The Fermi velocity and density of states near the Fermi level of crystals that contain carbon

This table gives the Fermi velocity and density of states near the Fermi level of 6 crystals that contain carbon. The figures were calculated, using TPSS within VASP 6.6.1. Note for reference: the atomic positions and cells were relaxed with r2SCAN before these calculations were run. Unlike the other columns, the mean atomic mass is fixed by the formula and was not computed.

```
crystal	structure	mean Fermi velocity (×10⁵ m/s)	mean atomic mass (u)	DOS within 0.2 eV of the Fermi level (states/eV per atom)
TiWC	P3m1	2.2	81.2	0.30
TiTaC	P3m1	2.7	80.3	0.96
TaNbC	P3m1	3.6	95.3	0.28
HfTiSiC	R3m	4.7	66.6	0.41
TiMoCN	R3m	5.3	42.5	0.39
ZrNbCN	R3m	6.6	52.5	0.34
```

Of the crystals listed, ZrNbCN has the highest Fermi velocity (6.6 ×10⁵ m/s) and TiWC the lowest (2.2 ×10⁵ m/s). There is a tendency, rather than a strict rule, for a higher Fermi velocity to accompany a lower mean atomic mass. One case running against this is TaNbC, whose Fermi velocity (3.6 ×10⁵ m/s) exceeds that of TiWC (2.2 ×10⁵ m/s) while its mean atomic mass (95.3 u) is higher than that of TiWC (81.2 u).